The table covers 16 point defects in crystals that contain selenium. For each one it lists the maximum gap near the Fermi level and maximum atomic spin moment, as calculated in VASP with HSE06. The structures used here had already been relaxed with another method, PBE+D3(BJ).

\begin{tabular}{lrrrr}
\hline
crystal & crystal structure & defect & max. gap near the Fermi level (eV) & max. spin moment of an atom (μB) \\
\hline
HfSe2 & CdI2 type & Se vacancy, +0.8\% biaxial strain in the (0001) plane, cell of 26 atoms & 0.949 & 0.216 \\
ZrHfSnSe6 & P3m1 & As-doped, cell of 36 atoms & 0.270 & 0.244 \\
PtSnSe2S2 & P3m1 & N-doped, cell of 24 atoms & 0.529 & 0.620 \\
SbSeI & Pnma & 12.5\% Te & 0.858 & 0.426 \\
SiSe2 & Ibam & 8.33\% B & 1.779 & 0.132 \\
MoSeS & P-3m1 & Cl-doped, cell of 24 atoms & 0.485 & 0.345 \\
Al4TeSeS2 & P3m1 & Al vacancy (site 2 of 4), cell of 31 atoms & 0.811 & 0.098 \\
Bi2SeO5 & Aem2 & Sn-doped, cell of 32 atoms & 1.557 & 0.450 \\
Sn3Se2S4 & P-3m1 & P-doped, cell of 36 atoms & 0.670 & 0.230 \\
Bi2Sb2Te3Se3 & R3m & Sb vacancy (site 2 of 2), cell of 29 atoms & 0.383 & 0.156 \\
WMoSe3S & P3m1 & Cl-doped, cell of 24 atoms & 0.671 & 0.247 \\
GaInTeSe & R3m & N-doped, +1\% biaxial strain in the (0001) plane, cell of 28 atoms & 0.554 & 0.121 \\
Al4Se3S & P3m1 & 25\% As & 0.944 & 0.230 \\
Al2TeSe & R3m & Li interstitial, cell of 29 atoms & 1.381 & 0.018 \\
Al2Se2BrCl & Pmm2 & Te-doped, −1.2\% biaxial strain in the (001) plane, cell of 24 atoms & 1.227 & 0.480 \\
ScSb3Te4Se2 & R3m & Te-on-Sb antisite (site 2 of 3), cell of 30 atoms & 0.386 & 0.163 \\
\hline
\end{tabular}

The largest maximum atomic spin moment in the table belongs to N-doped PtSnSe2S2, at 0.620 μB, and the smallest to the Li interstitial in Al2TeSe, at 0.018 μB. If you look for a link between maximum gap near the Fermi level and maximum atomic spin moment in these data, you will not find a clear one. The 5 crystals that contain tellurium have a mean maximum atomic spin moment of 0.111 μB. For the others the mean is 0.329 μB.